### Calculated maximum zone-centre phonon frequency without LO shift, elastic constant C13 and Young's modulus of crystals that contain aluminium

The table below lists the maximum zone-centre phonon frequency without LO shift, elastic constant C13 and Young's modulus of 11 crystals that contain aluminium, all calculated with MACE-MPA-0+D3(BJ) in MACE.

```
crystal	max. phonon at Γ, no LO shift (cm⁻¹)	C13 (GPa)	Young's modulus (GPa)
Lu2AlGaO6 (P-6m2)	784	140.92	210
LuAl2GaO6 (R3)	700	114.46	247
AlInCdO4 (R3m)	653	113.29	108
BaHfAl2O6 (P4/mmm)	859	109.12	246
YSc2Al2N5 (R3m)	709	95.56	331
YSc3AlN5 (R3m)	668	94.97	350
Al3GaIn2N6 (P31m)	728	90.77	226
AlInP2 (P-4m2)	411	74.93	105
Al6GaP7 (R3m)	462	57.59	113
Al6GaSb7 (R3m)	299	37.51	67
AlGa2In2Sb5 (R3m)	292	29.62	56
```

Among these crystals, YSc3AlN5 has the highest Young's modulus, at 350 GPa, while AlGa2In2Sb5 has the lowest, at 56 GPa. In most cases, a crystal with a higher maximum zone-centre phonon frequency without LO shift than another also has a higher Young's modulus. Among the departures from this tendency is Lu2AlGaO6. Its maximum zone-centre phonon frequency without LO shift of 784 cm⁻¹ exceeds the 668 cm⁻¹ of YSc3AlN5, whereas its Young's modulus (210 GPa) is lower than the 350 GPa found for YSc3AlN5. BaHfAl2O6 and YSc2Al2N5 form one more exception. The maximum zone-centre phonon frequency without LO shift is higher for BaHfAl2O6 (859 cm⁻¹) than for YSc2Al2N5 (709 cm⁻¹), whereas the Young's modulus of BaHfAl2O6 is lower, with 246 GPa against 331 GPa for YSc2Al2N5. The 3 crystals that contain nitrogen have a mean Young's modulus of 302 GPa, compared with 144 GPa for the rest.